Calculations with r2SCAN in VASP gave the distance to the site's neighbours and density of states near the Fermi level of the 9 point defects in crystals that contain tungsten listed here.

```
crystal,crystal structure,defect,mean distance to neighbours (Å),DOS within 0.4 eV of the Fermi level (states/eV per atom)
CrW2MoN4,P-3m1,"Ni-doped, cell of 32 atoms",2.17,0.36
WN,WC type,12.5% B,2.20,0.44
TaWMo2P4,Pmm2,25% B,2.36,0.38
Ta2W4CN5,Cm,10% O,2.29,0.38
NbW2Mo3C6,P3m1,16.7% B,2.36,0.34
WSiGe,Pmmn,25% Zr,2.76,0.23
TiWO5,Pmn2_1,10% F,2.02,0.21
WMoN2,P6_3/mmc,"Sb-doped, cell of 32 atoms",2.31,0.39
TiWCN,P3m1,25% Ta,2.19,0.26
```

At 2.76 Å, WSiGe with 25% Zr showed the largest distance to the site's neighbours of the table. TiWO5 with 10% F showed the smallest distance to the site's neighbours, at 2.02 Å. No clear relation between distance to the site's neighbours and density of states near the Fermi level was seen in this table. A similar distance to the site's neighbours did not mean a similar density of states near the Fermi level: WN with 12.5% B and TiWCN with 25% Ta had 2.20 Å and 2.19 Å, yet 0.44 states/eV per atom and 0.26 states/eV per atom.